Crystals of 5 elements: bulk modulus, minimum optical phonon frequency and volume per atom

Below you find the bulk modulus, minimum optical phonon frequency and volume per atom of 11 crystals of 5 elements. None of these values were measured. They were calculated with SevenNet-0 in SevenNet.

```json
[
  {"crystal": "Y4NbBi2SbS14", "structure": "C2/m", "bulk modulus (GPa)": 64, "min. optical phonon at Γ (cm⁻¹)": -71, "volume per atom (Å³)": 24.5},
  {"crystal": "LaMnCrIr2As12", "structure": "P-1", "bulk modulus (GPa)": 117, "min. optical phonon at Γ (cm⁻¹)": 42, "volume per atom (Å³)": 18.6},
  {"crystal": "K2SiSnCO7", "structure": "P2_1/m", "bulk modulus (GPa)": 45, "min. optical phonon at Γ (cm⁻¹)": 44, "volume per atom (Å³)": 16.2},
  {"crystal": "BaSrTiNbO6", "structure": "F-43m", "bulk modulus (GPa)": 158, "min. optical phonon at Γ (cm⁻¹)": 46, "volume per atom (Å³)": 13.4},
  {"crystal": "ScAlGaInS6", "structure": "Cm", "bulk modulus (GPa)": 58, "min. optical phonon at Γ (cm⁻¹)": 62, "volume per atom (Å³)": 20.6},
  {"crystal": "Al4Ga2As4PN", "structure": "C222", "bulk modulus (GPa)": 74, "min. optical phonon at Γ (cm⁻¹)": 69, "volume per atom (Å³)": 20.3},
  {"crystal": "HfWSiGeO8", "structure": "Imm2", "bulk modulus (GPa)": 230, "min. optical phonon at Γ (cm⁻¹)": 70, "volume per atom (Å³)": 10.6},
  {"crystal": "HfTiSiGeO8", "structure": "Imm2", "bulk modulus (GPa)": 221, "min. optical phonon at Γ (cm⁻¹)": 80, "volume per atom (Å³)": 10.3},
  {"crystal": "Al5CoCuIrRu2", "structure": "Pm", "bulk modulus (GPa)": 177, "min. optical phonon at Γ (cm⁻¹)": 84, "volume per atom (Å³)": 13.1},
  {"crystal": "LaTaSiGeO8", "structure": "I-4m2", "bulk modulus (GPa)": 162, "min. optical phonon at Γ (cm⁻¹)": 90, "volume per atom (Å³)": 12.6},
  {"crystal": "MgZrCdGeO6", "structure": "R3", "bulk modulus (GPa)": 165, "min. optical phonon at Γ (cm⁻¹)": 92, "volume per atom (Å³)": 11.6}
]
```

Let us start with the volume per atom. Y4NbBi2SbS14 has the largest volume per atom in the table, at 24.5 Å³. HfTiSiGeO8 has the smallest, at 10.3 Å³. The bulk modulus and the volume per atom tend to move in opposite directions. Where the bulk modulus is higher, the volume per atom is usually smaller. A few crystals may not follow this. The trend has exceptions, and Y4NbBi2SbS14 and K2SiSnCO7 are one example. Y4NbBi2SbS14 has a higher bulk modulus than K2SiSnCO7 (64 GPa versus 45 GPa). Still, the volume per atom of Y4NbBi2SbS14 is larger (24.5 Å³ versus 16.2 Å³). Let us compare averages. The 6 crystals that contain oxygen have a mean volume per atom of 12.4 Å³. The rest have a mean volume per atom of 19.4 Å³.

The table lists the phonon frequencies. By convention, an imaginary frequency is written as a negative number. Whenever one appears, the structure cannot be stable in this form.